Using the unnamed code at the PBEsol level, we calculated the substitution energy, distance to the site's neighbours and density of states near the Fermi level of 12 point defects in crystals that contain scandium. The results are tabulated below.

<table>
<tr><th>crystal</th><th>crystal structure</th><th>defect</th><th>substitution energy (eV)</th><th>mean distance to neighbours (Å)</th><th>DOS within 0.4 eV of the Fermi level (states/eV per atom)</th></tr>
<tr><td>Sc2C</td><td>CdI2 type</td><td>W-doped, cell of 27 atoms</td><td>0.81</td><td>2.03</td><td>0.857</td></tr>
<tr><td>ScB2</td><td>P6/mmm</td><td>O-doped, cell of 24 atoms</td><td>-0.61</td><td>2.07</td><td>0.264</td></tr>
<tr><td>Sc3B5As8</td><td>Pm</td><td>Se-doped, cell of 32 atoms</td><td>-0.55</td><td>2.34</td><td>0.287</td></tr>
<tr><td>ScTaC2</td><td>R-3m</td><td>S-doped, cell of 28 atoms</td><td>-1.12</td><td>2.42</td><td>0.166</td></tr>
<tr><td>Sc3GeN2</td><td>P6_3/mmc</td><td>As-doped, cell of 36 atoms</td><td>3.57</td><td>2.48</td><td>0.215</td></tr>
<tr><td>ScAl</td><td>CsCl type</td><td>Ni-doped, cell of 32 atoms</td><td>0.47</td><td>2.63</td><td>0.512</td></tr>
<tr><td>ScInSe2</td><td>R3m</td><td>P-doped, cell of 28 atoms</td><td>1.39</td><td>2.63</td><td>0.139</td></tr>
<tr><td>ScZr3Co8</td><td>R3m</td><td>Ti-doped, cell of 48 atoms</td><td>0.17</td><td>2.81</td><td>1.256</td></tr>
<tr><td>ThSc3As4</td><td>Pm-3m</td><td>Sr-doped, cell of 32 atoms</td><td>0.92</td><td>2.82</td><td>0.218</td></tr>
<tr><td>Y4ScAs5</td><td>I4/m</td><td>Ca-doped, cell of 40 atoms</td><td>0.67</td><td>2.92</td><td>0.169</td></tr>
<tr><td>ScCuSi</td><td>P-62m</td><td>Hf-doped, cell of 27 atoms</td><td>0.25</td><td>2.97</td><td>0.255</td></tr>
<tr><td>MgSc</td><td>CsCl type</td><td>Pb-doped, cell of 32 atoms</td><td>-1.26</td><td>3.11</td><td>1.063</td></tr>
</table>

Of the crystals listed, Pb-doped MgSc has the largest distance to the site's neighbours (3.11 Å) and W-doped Sc2C the smallest (2.03 Å). In this table, the substitution energy and the distance to the site's neighbours show no clear relationship.